# Crystals that contain titanium, calculated transverse speed of sound, elastic constant C12, mean nearest-neighbour distance and Poisson's ratio

Calculations with PET-MAD-S 1.6 in UPET 0.3.1 gave transverse speed of sound, elastic constant C12, mean nearest-neighbour distance and Poisson's ratio for 11 crystals that contain titanium, as tabulated below. Not every crystal here is known to be makeable, since calculations of this kind do not show that. Some exist only on paper.

| crystal | transverse speed of sound (km/s) | C12 (GPa) | mean nearest-neighbour distance (Å) | Poisson's ratio |
|---|---|---|---|---|
| TiAlN2 (P-4m2) | 5.1 | 89.81 | 1.92 | 0.29 |
| TiVC2 (P4/mmm) | 5.6 | 150.03 | 2.12 | 0.20 |
| ZrTi2Ta2N5 (R3m) | 3.5 | 139.56 | 2.16 | 0.28 |
| HfTi4NbC6 (P3m1) | 5.1 | 124.36 | 2.20 | 0.21 |
| ZrTiC2 (I4_1/amd) | 5.3 | 89.44 | 2.21 | 0.20 |
| Ti3Al2WC2 (P3m1) | 4.3 | 58.56 | 2.28 | 0.19 |
| TiVSi2 (R-3m) | 3.8 | 67.07 | 2.46 | 0.29 |
| TiCu4Ir (F-43m) | 2.8 | 118.56 | 2.50 | 0.29 |
| TiCuRu2 (P4/mmm) | 2.4 | 157.06 | 2.61 | 0.37 |
| TiAl2Cu (P4/mmm) | 3.8 | 54.28 | 2.62 | 0.26 |
| TiOs (CsCl type) | 2.7 | 115.01 | 2.68 | 0.30 |

Crystals with a larger mean nearest-neighbour distance mostly have a lower transverse speed of sound. Ti3Al2WC2 and ZrTi2Ta2N5 run against this tendency. Ti3Al2WC2 has the larger mean nearest-neighbour distance, 2.28 Å against 2.16 Å, yet its transverse speed of sound is higher: 4.3 km/s against 3.5 km/s. A similar mean nearest-neighbour distance does not mean a similar transverse speed of sound: TiCuRu2 and TiAl2Cu have 2.61 Å and 2.62 Å, but 2.4 km/s and 3.8 km/s. The largest mean nearest-neighbour distance in the table belongs to TiOs at 2.68 Å, the smallest to TiAlN2 at 1.92 Å.